Listed below are the electron affinity, band gap and ionisation energy of 12 films with (110) faces, as calculated in the unnamed code with r2SCAN. The crystal structures used in these calculations had previously been relaxed with PBEsol.

| crystal | crystal structure | film | electron affinity (eV) | band gap (eV) | ionisation energy (eV) |
|---|---|---|---|---|---|
| Mg3ZnO4(110) | P4/mmm | 6.3 Å | 2.0 | 2.922 | 4.925 |
| Sc2Si2O7(110) | C2/m | 10.1 Å | 2.7 | 4.800 | 7.543 |
| Ge3Sn(110) | C2/m | 4.0 Å, H-capped | 3.1 | 2.488 | 5.575 |
| Pb4TeSe2S(110) | P4mm | 12.3 Å | 3.5 | 0.984 | 4.475 |
| MgZn2CuO4(110) | – | 8 Å, Mg at the surface | 3.5 | 1.359 | 4.864 |
| CdTe(110) | zinc blende | 11.5 Å | 3.7 | 1.797 | 5.484 |
| Ga3Sb2As(110) | Cmc2_1 | 8.3 Å | 3.7 | 1.329 | 5.062 |
| ScNiSb(110) | half-Heusler | 14.9 Å | 3.8 | 0.149 | 3.901 |
| PbSe(110) | rock salt | 13.1 Å | 3.8 | 1.057 | 4.815 |
| Ga2AsP(110) | I-42d | 17.7 Å | 4.1 | 1.202 | 5.331 |
| ReMoTe2S2(110) | Imm2 | 10.1 Å | 4.6 | 0.184 | 4.751 |
| Zn2CuGeO4(110) | – | 8 Å, Ge at the surface | 4.6 | 1.036 | 5.607 |

In most cases, a larger electron affinity is accompanied by a smaller band gap. Compared with Pb4TeSe2S(110), Ga2AsP(110) has the larger electron affinity (4.1 eV against 3.5 eV) and nevertheless the larger band gap (1.202 eV against 0.984 eV), contrary to the tendency.